**Calculated maximum zone-centre phonon frequency without LO shift, minimum optical phonon frequency and mean nearest-neighbour distance of crystals that contain arsenic**

Here we look at 11 crystals that contain arsenic. Their maximum zone-centre phonon frequency without LO shift, minimum optical phonon frequency and mean nearest-neighbour distance were calculated with PET-OMAD-S, using UPET 0.3.1, and are collected in the table.

```
crystal	structure	max. phonon at Γ, no LO shift (cm⁻¹)	min. optical phonon at Γ (cm⁻¹)	mean nearest-neighbour distance (Å)
V6AsN2	P312	656.8	-70	2.0280
TaNbBiAs	Imm2	261.0	96	2.6652
Pd2BiAs	P-6m2	191.4	83	2.6808
AlInBAs3	Imm2	555.8	55	2.3357
In2CuAsS2	I-4m2	298.2	40	2.4275
Al4SbAs3	P-43m	375.4	76	2.4974
AlIn3As2P2	Pmm2	377.4	51	2.4908
Ga2In3Sb3As2	R3m	238.4	27	2.6459
SiPbAs2	I-42d	392.3	23	2.5171
Mg3As2	P-3m1	283.5	109	2.6629
In6SbAs4P	P3m1	298.7	19	2.6289
```

Looking down the mean nearest-neighbour distance column, the largest value belongs to Pd2BiAs (2.6808 Å) and the smallest to V6AsN2 (2.0280 Å). If we order the crystals by maximum zone-centre phonon frequency without LO shift, the mean nearest-neighbour distance mostly falls along the list. Check SiPbAs2 and In2CuAsS2 for yourself. SiPbAs2 has the higher maximum zone-centre phonon frequency without LO shift (392.3 cm⁻¹, against 298.2 cm⁻¹ for In2CuAsS2), yet its mean nearest-neighbour distance (2.5171 Å) is larger than that of In2CuAsS2 (2.4275 Å). Look at the phonon frequencies listed in the table. Any value printed with a minus sign is really an imaginary frequency, and its presence means the structure is not stable in the form given. It is worth remembering that calculations like these do not show which of the crystals can be made. Some exist only on paper.